Calculated values of mean nearest-neighbour distance and lattice parameter c for crystals of space group Pmmm that contain fluorine

For 10 crystals of space group Pmmm that contain fluorine, I calculated the mean nearest-neighbour distance and lattice parameter c with PBEsol as implemented in GPAW. The results are collected in the following table.

| crystal | mean nearest-neighbour distance (Å) | c (Å) |
|---|---|---|
| CdPbH3F3 | 2.0190 | 8.8600 |
| CdSnH3F3 | 1.9397 | 8.8221 |
| CdSiH3F3 | 1.7348 | 8.6326 |
| TiCdH3F3 | 1.8441 | 8.6311 |
| CdGeH3F3 | 1.8190 | 8.5613 |
| ZnCd2Br4F2 | 2.3249 | 8.3050 |
| Ti2INF2 | 2.1325 | 7.2964 |
| Ti2BrNF2 | 2.0932 | 6.9660 |
| Ti2NClF2 | 2.0669 | 6.7064 |
| RbKBrF | 3.1110 | 5.6741 |

I obtain the largest lattice parameter c for CdPbH3F3, with 8.8600 Å, and the smallest for RbKBrF, with 5.6741 Å. The mean nearest-neighbour distance and the lattice parameter c mostly move in opposite directions in this table: a larger mean nearest-neighbour distance usually goes with a smaller lattice parameter c. For CdPbH3F3 and CdGeH3F3, the trend is reversed: CdPbH3F3 has the larger mean nearest-neighbour distance of the two (2.0190 Å and 1.8190 Å), but the lattice parameter c of CdPbH3F3 (8.8600 Å) is larger than that of CdGeH3F3 (8.5613 Å). The 6 crystals that contain cadmium have a mean lattice parameter c of 8.6353 Å, compared with 6.6607 Å for the others.